These are my r2SCAN results from VASP for 17 crystals of space group Pmm2 that contain phosphorus, listing the band gap, formation energy and mean nearest-neighbour distance of each.

| crystal | band gap (eV) | formation energy (eV/atom) | mean nearest-neighbour distance (Å) |
|---|---|---|---|
| ZnSnBiP | 0.000 | -0.01 | 2.54 |
| AlGa3Bi3P | 0.000 | -0.09 | 2.62 |
| AlAsPN | 0.000 | -0.16 | 2.08 |
| GaBAsP | 0.468 | -0.17 | 2.15 |
| CoIrAsP | 0.000 | -0.24 | 2.37 |
| In4Sb3P | 0.000 | -0.25 | 2.70 |
| AlGa3Sb3P | 0.421 | -0.28 | 2.56 |
| Al4Sb3P | 0.924 | -0.33 | 2.53 |
| Al3GaP4 | 0.000 | -0.34 | 2.33 |
| AlIn5As5P | 0.465 | -0.42 | 2.56 |
| Ga4As3P | 1.226 | -0.47 | 2.41 |
| AlGa3As3P | 1.458 | -0.51 | 2.42 |
| Ta2ReMoP4 | 0.000 | -0.68 | 2.47 |
| TaVMo2P4 | 0.000 | -0.81 | 2.44 |
| BaPbPI | 0.243 | -0.83 | 2.98 |
| Ta2NbMoP4 | 0.000 | -0.94 | 2.50 |
| Nb4AsP3 | 0.000 | -1.02 | 2.55 |

I can't see any clear relation between the mean nearest-neighbour distance and the formation energy in this table. The mean nearest-neighbour distance of Al4Sb3P (2.53 Å) is very close to that of Nb4AsP3 (2.55 Å). Their formation energy is not: I get -0.33 eV/atom and -1.02 eV/atom. Taking only the 3 crystals that contain molybdenum, the average formation energy is -0.81 eV/atom. The remaining crystals average -0.37 eV/atom.